Here we look at 8 crystals of space group P4/mmm. Their density of states near the Fermi level and mean nearest-neighbour distance were calculated with WC, using GPAW, and are collected in the table.

| crystal | DOS within 0.2 eV of the Fermi level (states/eV per atom) | mean nearest-neighbour distance (Å) |
|---|---|---|
| CaCuO2 | 0.18 | 2.0596 |
| Zr2NiPd | 1.19 | 2.7830 |
| ZrMoC2 | 0.42 | 2.2302 |
| AgPt | 0.70 | 2.7623 |
| HfTaC2 | 0.27 | 2.2595 |
| YPbBi2 | 0.57 | 3.3656 |
| MgPd | 0.31 | 2.7334 |
| Ti2NiW | 0.91 | 2.6490 |

- In this set, no crystal has a mean nearest-neighbour distance above that of YPbBi2 (3.3656 Å), and none has one below that of CaCuO2 (2.0596 Å).
- Crystals with a larger mean nearest-neighbour distance mostly have a higher density of states near the Fermi level as well.
- Check YPbBi2 and Ti2NiW for yourself. YPbBi2 has the larger mean nearest-neighbour distance (3.3656 Å, against 2.6490 Å for Ti2NiW), yet its density of states near the Fermi level (0.57 states/eV per atom) is lower than that of Ti2NiW (0.91 states/eV per atom).
- Compare Zr2NiPd with AgPt. Their mean nearest-neighbour distances are almost equal, 2.7830 Å and 2.7623 Å, while their densities of states near the Fermi level differ clearly: 1.19 states/eV per atom against 0.70 states/eV per atom.